### Table of ionisation energy, electron affinity and band gap for films with (11-20) faces

Below are the ionisation energy, electron affinity and band gap of 11 films with (11-20) faces. They were calculated with MS2. The program was GPAW. The crystal structures had been relaxed beforehand with a different method, PBEsol.

| crystal | crystal structure | film | ionisation energy (eV) | electron affinity (eV) | band gap (eV) |
|---|---|---|---|---|---|
| Li2BrCl(11-20) | – | 8 Å, Cl at the surface | 7.52 | 1.5 | 6.07 |
| LiBr(11-20) | – | 8 Å, Br at the surface | 7.49 | 1.7 | 5.82 |
| Li2BrF(11-20) | – | 8 Å, F at the surface | 6.60 | 1.1 | 5.46 |
| SiC(11-20) | wurtzite | 9.2 Å, H-capped | 5.34 | 2.1 | 3.19 |
| Al2GaP3(11-20) | P3m1 | 3.9 Å | 6.18 | 3.7 | 2.47 |
| GaP(11-20) | wurtzite | 7.7 Å | 5.79 | 3.8 | 2.01 |
| Si3Ge(11-20) | R3m | 7.8 Å, H-capped | 5.01 | 3.4 | 1.65 |
| InCuSeS(11-20) | P3m1 | 4.0 Å | 5.08 | 3.9 | 1.17 |
| GaAlAs2(11-20) | R3m | 12.1 Å | 5.38 | 4.2 | 1.15 |
| Si4GeC(11-20) | P3m1 | 3.6 Å | 5.11 | 4.4 | 0.72 |
| Si2GeC(11-20) | P3m1 | 6.8 Å | 4.59 | 4.3 | 0.28 |

The largest electron affinity belongs to Si4GeC(11-20). The smallest electron affinity belongs to Li2BrF(11-20). The table shows a tendency. The band gap mostly falls as the electron affinity grows. Li2BrCl(11-20) and Li2BrF(11-20) form an exception. Li2BrCl(11-20) has the larger electron affinity of the two, with 1.5 eV against 1.1 eV. Its band gap, however, is larger, with 6.07 eV against 5.46 eV.